Mean nearest-neighbour distance and band gap in a set of sheets that contain iodine

The table lists 11 sheets that contain iodine with their mean nearest-neighbour distance and band gap. All values were calculated with r2SCAN in VASP.

```
crystal      mean nearest-neighbour distance (Å)  band gap (eV)
In2IBr                                    3.0492            1.0
GaI3                                      2.7947            1.7
Na2IBr                                    2.9139            4.8
FeI2                                      2.8278            0.0
LaI2                                      3.3831            0.0
Ge2Sn2P2IBr                               2.6031            1.3
HfTe2I2                                   2.8412            1.4
CdIBr                                     2.8865            3.1
SnIBr                                     3.0681            2.5
Cu2IBr                                    2.5079            2.0
CaSnI2F2                                  2.7107            2.7
```

Split the table in two. The 6 crystals that contain bromine have a mean band gap of 2.5 eV. The others have a mean of 1.2 eV. Do not look for a pattern between mean nearest-neighbour distance and band gap here. The table shows none.